Below are 10 crystals that contain caesium with their band gap on the k-point mesh, volume per atom and maximum atomic spin moment. The values come from calculations with PBE+U, run in VASP. Gaps under 0.1 eV are given as zero.

| crystal | gap on the k-point mesh (eV) | volume per atom (Å³) | max. spin moment of an atom (μB) |
|---|---|---|---|
| CsKMnF6 (Cmcm) | 3.2 | 17.82 | 2.97 |
| Cs2Rb4Mn2O5 (C2/m) | 0.6 | 25.86 | 4.42 |
| Cs3MnCu2F9 (P4/mmm) | 0.0 | 15.94 | 4.60 |
| Cs2Co3SnF12 (R-3m) | 2.2 | 17.53 | 2.79 |
| CsHfNiF7 (Cmcm) | 5.0 | 15.51 | 1.86 |
| CsSrVO4 (P2_12_12_1) | 3.9 | 18.97 | 0.00 |
| CsZnCrF6 (Imma) | 3.2 | 16.39 | 2.91 |
| Cs4CrSbO5 (Cm) | 1.5 | 29.22 | 2.88 |
| Cs4CaNi3F12 (R-3m) | 5.7 | 17.47 | 1.84 |
| CsVMnF6 (Imma) | 2.4 | 17.58 | 4.67 |

The maximum atomic spin moment and the band gap on the k-point mesh tend to move in opposite directions. A larger maximum atomic spin moment mostly goes with a smaller band gap on the k-point mesh. CsKMnF6 is an exception. Its maximum atomic spin moment is larger than that of Cs2Co3SnF12 (2.97 μB against 2.79 μB). But its band gap on the k-point mesh is larger: 3.2 eV against 2.2 eV. Mean band gap on the k-point mesh of the 4 crystals that contain manganese: 1.6 eV. Mean band gap on the k-point mesh of the others: 3.6 eV. Compare Cs3MnCu2F9 (maximum atomic spin moment 4.60 μB) with CsVMnF6 (maximum atomic spin moment 4.67 μB). The maximum atomic spin moment is nearly the same. The band gap on the k-point mesh is not: 0.0 eV against 2.4 eV. The largest value of the band gap on the k-point mesh is 5.7 eV, for Cs4CaNi3F12. The smallest is 0.0 eV, for Cs3MnCu2F9.